**Crystals of space group R-3: calculated effective hole mass and formation energy**

Listed below are 16 crystals of space group R-3 together with their effective hole mass and formation energy. These values were obtained from r2SCAN calculations in VASP.

| crystal | hole mass (mₑ) | formation energy (eV/atom) |
|---|---|---|
| Li2MgC2O6 | 4.0 | -2.135 |
| TlAsF6 | 3.3 | -2.336 |
| LuSbO3 | 3.2 | -2.568 |
| RbSn2N3O12 | 2.8 | -0.572 |
| Mn3WO6 | 2.4 | -2.146 |
| CaZnC2O6 | 2.3 | -2.029 |
| VAgO3 | 2.0 | -1.864 |
| Li2MoGeO6 | 1.9 | -2.116 |
| LiAsH6 | 1.9 | 0.254 |
| MgSnO3 | 1.8 | -2.352 |
| GaInO3 | 1.8 | -1.955 |
| La2YAlO6 | 1.5 | -3.684 |
| KBaI3 | 1.3 | -2.044 |
| Ba2BiSbO6 | 0.8 | -2.294 |
| ScInB2S6 | 0.7 | -0.926 |
| LuScB2S6 | 0.6 | -1.313 |

The largest effective hole mass in the table belongs to Li2MgC2O6 (4.0 mₑ). The smallest belongs to LuScB2S6 (0.6 mₑ). Comparing effective hole mass with formation energy across the table does not reveal a consistent trend. The calculations say nothing about whether these crystals can be made, and some of them have so far existed only on paper.